Crystals of four elements and their minimum direct gap and effective electron mass

This section reports the minimum direct gap and effective electron mass of 11 crystals of four elements. The values were computed at the RPBE level using SIESTA. Before these calculations, all structures were relaxed with PBE.

```
crystal     structure  minimum direct gap (eV)  electron mass (mₑ)
La2TaAlO7        Cmmm                     0.75                0.29
InGaZnO4          R3m                     1.33                0.19
ScAl2GaO6          R3                     4.27                0.43
BeCdHgTe3        P3m1                     0.67                0.07
LaYSc2O6       P4/mmm                     2.63                0.66
Al2B2PN3           Cm                     1.76                0.50
K2Zn3P2Br2       Ima2                     2.55                0.29
Ga2B2PN3           Cm                     1.18                0.33
ScInCdO4          R3m                     1.36                0.25
Y2SiGeO7           Cm                     4.58                0.50
ScNbSi2O8       I-4m2                     2.96                2.01
```

The minimum direct gap ranges from 0.67 eV for BeCdHgTe3 to 4.58 eV for Y2SiGeO7. A larger minimum direct gap usually goes together with a larger effective electron mass in this table. InGaZnO4 and La2TaAlO7 run against this tendency. InGaZnO4 has the larger minimum direct gap (1.33 eV against 0.75 eV), yet its effective electron mass is smaller (0.19 mₑ against 0.29 mₑ). ScAl2GaO6 and LaYSc2O6 likewise do not follow the tendency. With 4.27 eV, ScAl2GaO6 has a larger minimum direct gap than LaYSc2O6, which reaches 2.63 eV. The effective electron mass of ScAl2GaO6 is nonetheless smaller, at 0.43 mₑ against 0.66 mₑ.